# Table of band gap, formation energy and effective hole mass: crystals of space group Pm

This table collects 9 crystals of space group Pm. Their band gap, formation energy and effective hole mass were calculated with VASP 6.6.1 at the PBEsol level. Keep in mind that the mean atomic mass comes from the chemical formula, not from the calculations. Band gaps calculated with PBEsol are usually smaller than measured ones.

| crystal | mean atomic mass (u) | band gap (eV) | formation energy (eV/atom) | hole mass (mₑ) |
|---|---|---|---|---|
| Al3GaInSb5 | 87.4 | 0.3 | -0.089 | 0.1 |
| Ga5InAs4P2 | 68.8 | 0.5 | -0.302 | 0.1 |
| Al4Ga2Sb3As2P | 66.1 | 0.3 | -0.215 | 0.2 |
| NaLaZn3CdP4 | 59.4 | 0.5 | -0.548 | 0.3 |
| Al5Ga2InAs6P2 | 56.3 | 1.2 | -0.393 | 0.3 |
| Mg2BeCd2HgS6 | 56.3 | 1.6 | -0.844 | 0.5 |
| ZrHfGeSnO8 | 49.1 | 2.0 | -2.634 | 1.7 |
| ZrGeSn2O8 | 44.1 | 1.4 | -2.168 | 1.6 |
| HfSi2SnO8 | 40.1 | 2.3 | -2.617 | 1.7 |

Of the crystals in the table, 3 contain tin. Their mean band gap is 1.9 eV, while the rest average 0.7 eV. The band gap mostly runs against the formation energy: when the formation energy is higher, the band gap is usually smaller. One exception is Al5Ga2InAs6P2. Its formation energy is higher than that of NaLaZn3CdP4 (-0.393 eV/atom against -0.548 eV/atom), yet its band gap is larger (1.2 eV against 0.5 eV).